### Maximum gap near the Fermi level and distance to the site's neighbours of point defects in crystals that contain titanium

Below are the maximum gap near the Fermi level and distance to the site's neighbours of 14 point defects in crystals that contain titanium. They come from r2SCAN+rVV10 calculations in the unnamed plane-wave code.

| crystal | crystal structure | defect | max. gap near the Fermi level (eV) | mean distance to neighbours (Å) |
|---|---|---|---|---|
| SrTiO3 | cubic perovskite | Ir-doped, cell of 40 atoms | 1.19 | 1.9713 |
| CaTiGeO5 | C2/c | Pb-doped, cell of 32 atoms | 2.46 | 2.0260 |
| TiO2 | I4_1/amd | 2.78% H | 2.62 | 2.0346 |
| TiSiC2 | R3m | Sc-doped, −1% biaxial strain in the (0001) plane, cell of 64 atoms | 1.45 | 2.1387 |
| BaSrTi2O6 | R3m | Bi-doped, cell of 40 atoms | 0.99 | 2.1404 |
| TiZnO3 | R3c | In-doped, cell of 40 atoms | 3.12 | 2.1656 |
| Ti3PbO7 | P2_1/m | Sb-doped, cell of 44 atoms | 2.43 | 2.2643 |
| Sr3Ti2O7 | I4/mmm | S-doped, cell of 48 atoms | 1.86 | 2.3215 |
| PbTiO3 | P4mm | Sr-doped, cell of 40 atoms | 2.25 | 2.3645 |
| TiSnSe2S2 | P3m1 | Sb-doped, cell of 24 atoms | 0.32 | 2.6412 |
| TiS2 | CdI2 type | 12.5% Br | 0.41 | 2.6458 |
| BaTiO3 | P4mm | Sr-doped, cell of 40 atoms | 2.24 | 2.7886 |
| Ti2GaPt2Sb | I-42d | Nb-doped, cell of 24 atoms | 0.91 | 2.8872 |
| BaCaTi2O6 | Amm2 | Cs-doped, cell of 40 atoms | 2.56 | 2.9151 |

Cs-doped BaCaTi2O6 has the largest distance to the site's neighbours, 2.9151 Å. Ir-doped SrTiO3 has the smallest distance to the site's neighbours, 1.9713 Å. Here, knowing the maximum gap near the Fermi level says little about the distance to the site's neighbours.